This table collects calculated bulk modulus, volume per atom and shear modulus for 11 crystals that contain hafnium. The calculations were carried out in UPET with PET-MAD-S 1.6.

| crystal | structure | bulk modulus (GPa) | volume per atom (Å³) | shear modulus (GPa) |
|---|---|---|---|---|
| Hf6Ta | I4/mmm | 84.6 | 21.8 | 34 |
| Hf2GeSnC2 | Imm2 | 120.0 | 19.1 | 37 |
| HfIr3 | Cu3Au type | 250.7 | 15.4 | 180 |
| HfTiSi4 | Amm2 | 130.4 | 15.1 | 97 |
| Zr3Hf2SiCN3 | Imm2 | 192.1 | 13.6 | 127 |
| Hf2GeN4 | I-42d | 180.1 | 12.6 | 100 |
| HfSi3Ge2N8 | Cc | 188.0 | 12.0 | 94 |
| Hf2TiWO8 | C2/m | 222.1 | 11.8 | 79 |
| Zr2HfW3N6 | P3 | 283.5 | 11.7 | 156 |
| ZrHf2W3N6 | P3 | 283.4 | 11.6 | 156 |
| HfTiCN | Cm | 229.1 | 11.0 | 168 |

The data suggest that the bulk modulus tends to decrease as the volume per atom increases, even if not every crystal follows this. One exception concerns HfIr3 and HfSi3Ge2N8. The volume per atom is larger for HfIr3 (15.4 Å³) than for HfSi3Ge2N8 (12.0 Å³), while the bulk modulus of HfIr3, at 250.7 GPa, is higher than that of HfSi3Ge2N8, at 188.0 GPa.

Another case that does not fit is Zr2HfW3N6 against HfTiCN. Although Zr2HfW3N6 has the larger volume per atom, at 11.7 Å³ rather than 11.0 Å³, its bulk modulus of 283.5 GPa is higher than the 229.1 GPa calculated for HfTiCN. HfIr3 (volume per atom 15.4 Å³) and HfTiSi4 (volume per atom 15.1 Å³) are nearly identical in volume per atom but not in bulk modulus, which is 250.7 GPa and 130.4 GPa respectively.